## Computed maximum zone-centre phonon frequency without LO shift, birefringence and transverse speed of sound across crystals that contain bromine

The maximum zone-centre phonon frequency without LO shift, birefringence and transverse speed of sound of 9 crystals that contain bromine follow, all computed in VASP with PBEsol.

```
crystal                     max. phonon at Γ, no LO shift (cm⁻¹)  birefringence, extraordinary less ordinary index  transverse speed of sound (km/s)
Ba2NaBrO6 (Fm-3m)                                            656                                            0.0000                             2.999
CsCaBr3 (cubic perovskite)                                   207                                            0.0000                             1.765
Cs2IBr (Heusler)                                              70                                            0.0000                             1.221
Cs3BrCl2 (P-3m1)                                             135                                            0.0000                             1.515
RbKIBr (P4/mmm)                                              113                                           -0.0012                             1.400
Rb2IBr (P4/mmm)                                               95                                           -0.0109                             1.301
SrBrF (P4/nmm)                                               288                                           -0.0413                             2.204
K2AgBr3 (P-3m1)                                              163                                           -0.1044                             1.258
KBrO3 (R3m)                                                  770                                           -0.1448                             2.094
```

- Of all entries, KBrO3 has the highest maximum zone-centre phonon frequency without LO shift, 770 cm⁻¹, and Cs2IBr the lowest, 70 cm⁻¹.
- Crystals with a higher transverse speed of sound tend to have a higher maximum zone-centre phonon frequency without LO shift as well.
- Exceptions exist, among them RbKIBr and K2AgBr3. The transverse speed of sound of RbKIBr is higher (1.400 km/s versus 1.258 km/s), while its maximum zone-centre phonon frequency without LO shift is lower (113 cm⁻¹ versus 163 cm⁻¹).
- The 3 crystals that contain iodine have a mean maximum zone-centre phonon frequency without LO shift of 93 cm⁻¹, the rest 370 cm⁻¹.